Below are the maximum atomic spin moments of 15 crystals of space group P-31c. The calculations used r2SCAN as implemented in VASP 6.6.1. The crystal structures were relaxed with PBE+U before these calculations. Unlike the other columns, the mean atomic mass is fixed by the formula alone.

```
crystal      max. spin moment of an atom (μB)  mean atomic mass (u)
Li2Mn2Al2O7                               3.7                  22.3
LiMgNiF6                                  1.0                  22.7
MnAlCuF6                                  4.7                  28.8
NaMnGaF6                                  4.7                  29.1
CaNiCuF6                                  1.8                  30.7
LiInNiF6                                  1.8                  32.7
BaNaFeF6                                  4.3                  36.7
VCdCuF6                                   2.0                  37.9
CdNiCuF6                                  1.8                  38.7
SrCrAgF6                                  2.9                  40.2
VCdAgF6                                   1.9                  42.8
MnCuHgF6                                  4.5                  48.1
LuVTeO6                                   0.0                  49.9
VCdAuF6                                   1.9                  52.7
MnAg5AsO6                                 4.4                  58.9
```

- With a mean atomic mass of 22.3 u for Li2Mn2Al2O7 and 22.7 u for LiMgNiF6, the two are close, yet their maximum atomic spin moments differ: 3.7 μB against 1.0 μB.
- In this table the mean atomic mass and the maximum atomic spin moment show no clear relation.
- The 5 crystals that contain manganese have a mean maximum atomic spin moment of 4.4 μB, the others a mean of 1.9 μB.